Listed below are 13 crystals that contain phosphorus together with their mean nearest-neighbour distance and density, as calculated in MACE at the MACE-MPA-0 level. We include the mean atomic mass for comparison, but it is derived from the formula rather than from the calculations.

```
crystal        structure  mean nearest-neighbour distance (Å)  density (g/cm³)  mean atomic mass (u)
LiAsP3HO10            C2                                1.529            2.047                 20.99
SrFe2P4O14           P-1                                1.624            3.356                 26.06
MgNiPCl            I-4m2                                2.455            3.384                 37.36
AlIn3P4             P3m1                                2.504            4.100                 61.92
AlGaIn2As2P2        Fmm2                                2.474            4.475                 67.27
Al2Ga6As7P          P3m1                                2.465            4.580                 64.23
Ba3Zn3P2TeO14       P321                                1.864            4.910                 44.42
InBAsP                Pm                                2.207            4.936                 57.88
In5As4P              R3m                                2.649            5.170                 90.48
WPO5              P4/nmm                                1.633            5.770                 42.12
CaRu2P2           I4/mmm                                2.510            6.159                 60.83
Ni6Ge2P            P-62m                                2.300            8.264                 58.71
TiOsP              P-62m                                2.463           10.736                 89.69
```

The mean nearest-neighbour distance ranges from 1.529 Å for LiAsP3HO10 up to 2.649 Å for In5As4P. As a general trend, a crystal with a higher mean atomic mass tends to have a larger mean nearest-neighbour distance too. One case running against this is TiOsP, whose mean atomic mass (89.69 u) exceeds that of CaRu2P2 (60.83 u) while its mean nearest-neighbour distance (2.463 Å) is smaller than that of CaRu2P2 (2.510 Å).